Densities across a set of crystals of two elements

For 8 crystals of two elements we list here the densities, which were obtained from calculations with PBEsol, carried out in VASP 6.6.1. Unlike the other columns, the mean atomic mass requires no calculation of this kind, since it is fixed by the formula alone.

| crystal | mean atomic mass (u) | density (g/cm³) |
|---|---|---|
| Fe3W (Cu3Au type) | 88 | 12.82 |
| GeSe2 (rutile) | 77 | 5.50 |
| Ag2Sb (P4/nmm) | 112 | 9.24 |
| Ga3Co (P4_2/mnm) | 67 | 7.37 |
| Al3In (P-6m2) | 49 | 4.33 |
| AgRu (Ama2) | 104 | 11.48 |
| Ge6O (P-31m) | 65 | 6.31 |
| InFe2 (Cmmm) | 76 | 8.94 |

The highest density in the table belongs to Fe3W and the lowest to Al3In, the two values being 12.82 g/cm³ and 4.33 g/cm³. A tendency can be seen between the two properties, in that a higher mean atomic mass usually comes with a higher density. A departure from this tendency is seen for GeSe2 and Ga3Co. Of the two, GeSe2 has the higher mean atomic mass, 77 u compared with 67 u, whereas its density, 5.50 g/cm³, is lower than the 7.37 g/cm³ of Ga3Co. The comparison between GeSe2 and Ga3Co shows that heavier atoms do not by themselves mean a higher density. Each atom in GeSe2 occupies 23.2 Å³, in Ga3Co only 15.1 Å³, and since density is mean atomic mass divided by volume per atom, this larger volume makes GeSe2 the less dense of the two. With respect to mean atomic mass, GeSe2 and InFe2 are almost alike, at 77 u and 76 u, yet the density is 5.50 g/cm³ for the one and 8.94 g/cm³ for the other.